**Crystals of space group P3m1: net spin moment per atom and formation energy**

The table lists the net spin moment per atom and formation energy of 8 crystals of space group P3m1, calculated with PBEsol in Quantum ESPRESSO. The mean atomic mass depends only on the formula and is therefore not a calculated result. It should be kept in mind that these calculations do not establish whether each crystal can be made, and some are known only on paper.

```
crystal     mean atomic mass (u)  net moment per atom (μB)  formation energy (eV/atom)
InCoNi                        77                       0.4                       0.119
Mn2FeSe2S                     59                       1.7                      -0.251
In4Co3Au                     104                       0.5                       0.286
Fe2Co3Pd                      66                       1.8                       0.106
Co5Ni4Pt                      72                       1.2                       0.041
CoNi2Cu2Rh                    68                       0.6                       0.086
Co11Pd3                       69                       1.4                       0.076
MnFePd9Pt                    105                       0.8                      -0.110
```

There is a tendency for the mean atomic mass to be lower in crystals whose net spin moment per atom is larger. Co5Ni4Pt has a larger net spin moment per atom than CoNi2Cu2Rh (1.2 μB against 0.6 μB), but its mean atomic mass is higher (72 u against 68 u). The largest net spin moment per atom in the table is that of Fe2Co3Pd, 1.8 μB, and the smallest is that of InCoNi, 0.4 μB.